Densities of states near the Fermi level of crystals that contain arsenic

For 6 crystals that contain arsenic, densities of states near the Fermi level were calculated with LDA (VWN) in FLEUR and are tabulated below. All crystal structures had been relaxed with rev-vdW-DF2 prior to these calculations. Mean atomic masses are taken from the formulas rather than computed.

```
crystal	structure	mean atomic mass (u)	DOS within 0.2 eV of the Fermi level (states/eV per atom)
MoAsBr	P-6m2	83.59	0.95
MoAsI	P-6m2	99.26	0.93
WAsF	P-6m2	92.59	0.91
WAsI	P-6m2	128.55	0.85
WAsBr	P-6m2	112.89	0.77
Ge2As2O5	P-3m1	41.68	0.06
```

The density of states near the Fermi level ranges from 0.06 states/eV per atom for Ge2As2O5 to 0.95 states/eV per atom for MoAsBr. No clear trend links the density of states near the Fermi level to the mean atomic mass for these crystals.